The minimum direct gaps of some crystals that contain boron

Below are 11 crystals that contain boron. Their minimum direct gaps come from calculations with HSE06 in VASP. The crystal structures were relaxed with r2SCAN before these calculations. The mean atomic mass follows from the formula alone. It is not a result of the calculations.

| crystal | structure | minimum direct gap (eV) | mean atomic mass (u) |
|---|---|---|---|
| GaB2N3 | P3m1 | 3.644 | 22.23 |
| Sc5BN6 | P3m1 | 2.796 | 26.64 |
| AlB2PN2 | P3m1 | 2.434 | 17.93 |
| B2CS | I-42d | 2.237 | 16.42 |
| Ga2BP3 | I-4m2 | 1.475 | 40.53 |
| FeB2 | Pnma | 1.415 | 25.82 |
| AlBP2 | Pmn2_1 | 1.396 | 24.93 |
| B2TeC | I-42d | 0.989 | 40.31 |
| Al5BAs6 | P3m1 | 0.896 | 49.60 |
| InB3P4 | P-4m2 | 0.685 | 33.89 |
| Ga2InBAs4 | Pm | 0.442 | 70.60 |

In most cases, a higher mean atomic mass goes with a smaller minimum direct gap. There may be exceptions. GaB2N3 does not fit the trend when compared with B2CS. It has the higher mean atomic mass of the two (22.23 u and 16.42 u). However, its minimum direct gap is larger (3.644 eV and 2.237 eV).

The largest minimum direct gap belongs to GaB2N3, with 3.644 eV. The smallest minimum direct gap belongs to Ga2InBAs4, with 0.442 eV. Of the crystals in the table, 3 contain nitrogen. On average, their minimum direct gap is 2.958 eV. For the remaining ones it is 1.192 eV.